# Calculated mean nearest-neighbour distance, transverse speed of sound and longitudinal speed of sound for crystals of space group Fm-3m

Each row of the table is one of 14 crystals of space group Fm-3m. The columns hold mean nearest-neighbour distance, transverse speed of sound and longitudinal speed of sound. These were obtained from calculations with PBEsol in SIESTA.

```
crystal    mean nearest-neighbour distance (Å)  transverse speed of sound (km/s)  longitudinal speed of sound (km/s)
K2TaNbO6                                 2.157                             4.662                                 7.9
BaSrZr2O6                                2.253                             4.133                                 7.1
SrGe2PbO6                                2.085                             3.930                                 6.5
Ca6SiGeN2                                2.576                             3.887                                 6.5
Ba2TaRuO6                                2.168                             3.516                                 6.3
CsRbSb2O6                                2.240                             3.819                                 6.1
SrHf2PbO6                                2.224                             3.374                                 6.0
LiPt7                                    2.738                             2.278                                 4.6
Sr6BiSbN2                                2.791                             2.796                                 4.4
LiAg7                                    2.854                             1.929                                 3.9
Rb2NaYCl6                                2.827                             1.966                                 3.6
Cs2YAgF6                                 2.400                             1.653                                 3.6
Cs2YAgCl6                                2.836                             1.712                                 3.5
Cs2YAgI6                                 3.209                             1.381                                 2.7
```

Sorting by mean nearest-neighbour distance gives a rough picture of the longitudinal speed of sound. Crystals with a larger mean nearest-neighbour distance mostly have a lower longitudinal speed of sound. Ca6SiGeN2 and SrHf2PbO6 are an example of an exception. Although the mean nearest-neighbour distance of Ca6SiGeN2 is larger, at 2.576 Å against 2.224 Å, its longitudinal speed of sound is higher, at 6.5 km/s against 6.0 km/s. For Cs2YAgI6, the mean nearest-neighbour distance is 3.209 Å. No other crystal in the table reaches this value. At the other end, SrGe2PbO6 has the smallest mean nearest-neighbour distance, 2.085 Å.